### Worked example: band gap and ionisation energy of sheets that contain sulfur

The table below lists the band gap and ionisation energy of 16 sheets that contain sulfur, all calculated with LDA in GPAW 26.7.0. All geometries were taken from earlier relaxations with PBE+D3(BJ).

```
crystal                     form  band gap (eV)  ionisation energy (eV)
SnS2         parallel, S over Sn          1.197                     6.8
HfSnS4                  3 layers          0.000                     6.7
SiS2                    2 layers          3.030                     6.6
ZrHfS4                  3 layers          0.859                     6.5
HfS2          parallel, S over S          0.880                     6.5
Hf3TiS8                 2 layers          0.507                     6.3
Bi2S3        parallel, S over Bi          0.678                     6.3
PtS2          parallel, S over S          1.246                     6.2
Hf4Se3S5            single layer          0.655                     6.1
BiSbS3     turned 180°, S over S          0.675                     6.0
Sb2S3                   2 layers          0.392                     5.9
Zr2Se3S             single layer          0.246                     5.8
P2S3                    2 layers          1.822                     5.7
Sb4Se3S3            single layer          0.514                     5.6
WMoS4                   3 layers          0.932                     5.5
Bi4Te4SeS           single layer          0.929                     5.4
```

Looking down the ionisation energy column, the values run from 5.4 eV for Bi4Te4SeS up to 6.8 eV for SnS2. Knowing the ionisation energy of a crystal in this table tells us little about its band gap. Taking the 4 crystals that contain selenium on their own, we find a mean ionisation energy of 5.7 eV. For the remainder the mean is 6.2 eV.